We calculated the lattice parameter b and lattice parameter a of 13 crystals of space group P1 that contain sulfur with PET-MAD-S 1.6+D3(BJ), using UPET, and collected the results in this table.

```json
[
  {"crystal": "Mg2Ag4Ge2Te7S", "b (Å)": 7.5014, "a (Å)": 7.4751},
  {"crystal": "Mg2Ag4Ge2Te5S3", "b (Å)": 7.2325, "a (Å)": 7.2299},
  {"crystal": "Zn2Cd4Te5S", "b (Å)": 7.5680, "a (Å)": 6.2372},
  {"crystal": "ZrSn3Se3S5", "b (Å)": 7.4436, "a (Å)": 6.0435},
  {"crystal": "GeSnTe3S", "b (Å)": 6.0505, "a (Å)": 5.9081},
  {"crystal": "Rb4B4Se5S7", "b (Å)": 7.1287, "a (Å)": 5.8210},
  {"crystal": "Si2Se3S", "b (Å)": 5.7397, "a (Å)": 5.7442},
  {"crystal": "Al4Cu4Te3SeS4", "b (Å)": 5.5817, "a (Å)": 5.5891},
  {"crystal": "ZnCu2SnSe3S", "b (Å)": 5.6122, "a (Å)": 5.5881},
  {"crystal": "GeSnTeS3", "b (Å)": 5.8827, "a (Å)": 5.5731},
  {"crystal": "Mo3Se2S4", "b (Å)": 5.5638, "a (Å)": 5.5614},
  {"crystal": "Al2Cu2TeSeS2", "b (Å)": 5.5224, "a (Å)": 5.5281},
  {"crystal": "Al4Cu4TeSe3S4", "b (Å)": 5.4779, "a (Å)": 5.4621}
]
```

Mg2Ag4Ge2Te7S comes out on top for lattice parameter a with 7.4751 Å, while Al4Cu4TeSe3S4 sits at the bottom with 5.4621 Å. The lattice parameter a and the lattice parameter b mostly move together, so a larger lattice parameter a usually means a larger lattice parameter b. Compare Al4Cu4Te3SeS4 with GeSnTeS3. Although the lattice parameter a of Al4Cu4Te3SeS4 is larger (5.5891 Å against 5.5731 Å), its lattice parameter b is smaller, at 5.5817 Å against 5.8827 Å. The 8 crystals that contain selenium have a mean lattice parameter a of 5.6672 Å, the others one of 6.4847 Å.